The table lists 13 crystals with the spinel structure together with their elastic constant C44, elastic constant C11, lattice parameter a and shear modulus, calculated with PET-OMAD-S in UPET.

```
crystal   C44 (GPa)  C11 (GPa)   a (Å)  shear modulus (GPa)
Zr2CuSe4         16        109  10.784                 17.7
CaCo2Se4         20         99  10.500                 18.3
Y2MgSe4          26         68  11.537                 18.7
Al2CdSe4         41         86  10.814                 26.7
Sc2ZnS4          48        116  10.398                 38.5
MgSc2S4          30         90  10.580                 22.3
Rb2MoO4          14         71  10.266                 18.7
Lu2ZnS4          29        102  10.682                 25.4
CaY2Se4          23         55  11.854                 12.4
Li2MoO4          58        119   8.393                 44.2
Y2ZnSe4          24         82  11.351                 22.0
ZnAl2Se4         54         99  10.552                 36.5
HgAl2Se4         53         86  10.839                 30.2
```

A larger lattice parameter a goes, as a rule, with a lower elastic constant C11. A counterexample is provided by Zr2CuSe4 and Rb2MoO4. The lattice parameter a is 10.784 Å for Zr2CuSe4 and 10.266 Å for Rb2MoO4, so that of Zr2CuSe4 is larger. The elastic constant C11 is 109 GPa for Zr2CuSe4 and 71 GPa for Rb2MoO4, so that of Zr2CuSe4 is higher. For Sc2ZnS4 and Rb2MoO4, nearly equal values of lattice parameter a (10.398 Å, 10.266 Å) are accompanied by clearly different values of elastic constant C11 (116 GPa, 71 GPa). Of the crystals listed, 3 contain yttrium. Their mean lattice parameter a is 11.581 Å, while that of the others is 10.381 Å.